### Data on crystals of four elements: effective hole mass and formation energy

The table lists the effective hole mass and formation energy of 12 crystals of four elements, calculated with r2SCAN in the unnamed code.

```
crystal             hole mass (mₑ)  formation energy (eV/atom)
YSc4BN6 (P3m1)                2.76                     -1.4662
YAl2GaN4 (Pm)                 2.31                     -1.2444
HfTi2SiO8 (Pm)                1.88                     -3.2288
HfSi2SnO8 (Imm2)              1.63                     -2.6823
La3Si2N3O4 (I-4m2)            1.06                     -2.4232
BaHfSn2O7 (Imma)              0.99                     -2.5144
AlGaP2S8 (C2)                 0.80                     -0.5713
K2TlBi3S6 (C2/m)              0.53                     -0.8050
BaCdBiF (P4/nmm)              0.28                     -1.9404
Al3InSbAs3 (Cm)               0.21                     -0.4685
ZnCd3HgSe5 (Cm)               0.19                     -0.6664
Cd2SiGeAs4 (I-4)              0.11                     -0.1820
```

The effective hole mass and the formation energy tend to move in opposite directions: a larger effective hole mass usually goes with a lower formation energy. Compare YAl2GaN4 and BaHfSn2O7: the effective hole mass is 2.31 mₑ for YAl2GaN4 and 0.99 mₑ for BaHfSn2O7, while the formation energy is -1.2444 eV/atom and -2.5144 eV/atom. So the crystal with the larger effective hole mass here has the higher formation energy.